Here we give calculated lattice parameter a, Debye temperature and elastic constant C33 for 10 crystals of space group P3m1 that contain nitrogen. All values come from MACE-MPA-0+D3(BJ) runs in MACE.

\begin{tabular}{lrrr}
\hline
crystal & a (Å) & elastic Debye temperature (K) & C33 (GPa) \\
\hline
ScInN2 & 3.531 & 388.3 & 144.0 \\
Al2PN & 3.439 & 546.8 & 245.2 \\
YScAlN3 & 3.188 & 727.5 & 408.3 \\
InAlN2 & 3.292 & 528.7 & 353.3 \\
GaAlN2 & 3.141 & 707.5 & 370.9 \\
ScAlInN3 & 3.131 & 678.9 & 420.8 \\
Ga6As5N & 3.892 & 278.9 & 143.7 \\
YAlN2 & 3.430 & 416.8 & 236.8 \\
AlBN2 & 2.847 & 1034.5 & 616.2 \\
Al5GaN6 & 3.121 & 807.6 & 294.9 \\
\hline
\end{tabular}

Broadly, a larger lattice parameter a goes with a lower elastic constant C33 in this set. Compare YScAlN3 and Al5GaN6: YScAlN3 has the larger lattice parameter a, 3.188 Å against 3.121 Å, yet its elastic constant C33 of 408.3 GPa is higher than the 294.9 GPa found for Al5GaN6. In this set, the elastic constant C33 is highest for AlBN2 (616.2 GPa) and lowest for Ga6As5N (143.7 GPa).